# Table of basal-plane thermal expansion coefficient at 300 K and Poisson's ratio for crystals of three elements

Below are the basal-plane thermal expansion coefficient at 300 K and Poisson's ratio for 7 crystals of three elements. I computed every value with PET-OMAD-S in UPET 0.3.1.

```
crystal  structure  basal-plane thermal expansion coefficient at 300 K (×10⁻⁶/K)  Poisson's ratio
WSiGe         I4mm                                                           7.7            0.195
ZrSiO       P4/nmm                                                          10.9            0.241
TiNbC2      P4/mmm                                                           7.5            0.242
SnPbTe2       R-3m                                                          −1.3            0.267
LuTlSe2       R-3m                                                          20.1            0.296
ScInO3    P6_3/mmc                                                           5.2            0.328
InAuPd2      P-3m1                                                          25.9            0.385
```

The Poisson's ratio of InAuPd2, 0.385, is the highest Poisson's ratio here, while that of WSiGe, 0.195, is the lowest Poisson's ratio. I find no clear relation between the Poisson's ratio and the basal-plane thermal expansion coefficient at 300 K in this table.